# Calculated density and mean nearest-neighbour distance of crystals that contain arsenic

I ran GFN1-xTB calculations in tblite for 10 crystals that contain arsenic, and the table below gives the density and mean nearest-neighbour distance that came out of them.

```
crystal            density (g/cm³)  mean nearest-neighbour distance (Å)
Al7GaAs8 (P-4m2)               4.1                               2.4195
Al3Ga2BAs6 (P3m1)              4.5                               2.3462
AlGa3InAs5 (Imm2)              5.1                               2.4699
In7SbAs2P4 (Cm)                5.1                               2.6009
In5AsP3N (P1)                  5.1                               2.4494
In8As5P3 (R3m)                 5.2                               2.6018
Ga3InAs4 (Cm)                  5.3                               2.4818
In6As3P2N (P3m1)               5.4                               2.5021
Ga3InAs4 (Pm-3m)               6.8                               2.6706
InAs (P4/mmm)                  7.1                               2.7199
```

The mean nearest-neighbour distance follows the density fairly well, in the sense that crystals whose density is higher mostly have a larger mean nearest-neighbour distance too. Ga3InAs4 (Cm) and In7SbAs2P4 go against the trend. With a density of 5.3 g/cm³, Ga3InAs4 (Cm) lies above In7SbAs2P4 at 5.1 g/cm³, while its mean nearest-neighbour distance is smaller, at 2.4818 Å against 2.6009 Å.